**Point defects in crystals that contain oxygen compared by maximum atomic spin moment and gap between filled and empty levels**

Tabulated are calculated maximum atomic spin moment and gap between filled and empty levels (mBJ, VASP) for 8 point defects in crystals that contain oxygen. The underlying crystal structures were obtained by relaxation with PBEsol.

| crystal | crystal structure | defect | max. spin moment of an atom (μB) | gap between filled and empty levels (eV) |
|---|---|---|---|---|
| HfSnO4 | Cmmm | 12.5% N, −0.8% biaxial strain in the (010) plane | 0.59 | 3.31 |
| Sr2CaTeO6 | P2_1/c | 8.33% N | 0.59 | 3.46 |
| BaSrTi2O6 | I4mm | 16.7% N | 0.58 | 1.05 |
| HfO2 | P2_1/c | 12.5% N | 0.56 | 3.18 |
| Mg2ZnO3 | C2/m | Au-doped, cell of 36 atoms | 0.51 | 1.39 |
| ZnO | Imm2 | 12.5% N, −4.5% biaxial strain in the (110) plane | 0.49 | 0.68 |
| K3BiO3 | P2_13 | Cd-doped, cell of 28 atoms | 0.35 | 0.00 |
| ZrHf3O8 | I-42m | Bi-doped, cell of 24 atoms | 0.17 | 0.67 |

Gap between filled and empty levels and maximum atomic spin moment tend to increase together across the table. One departure: HfO2 with 12.5% N exceeds BaSrTi2O6 with 16.7% N in gap between filled and empty levels (3.18 eV against 1.05 eV), while its maximum atomic spin moment of 0.56 μB is smaller than the 0.58 μB of BaSrTi2O6 with 16.7% N. ZnO with 12.5% N and Bi-doped ZrHf3O8 match closely in gap between filled and empty levels, at 0.68 eV and 0.67 eV, yet their maximum atomic spin moments are 0.49 μB and 0.17 μB.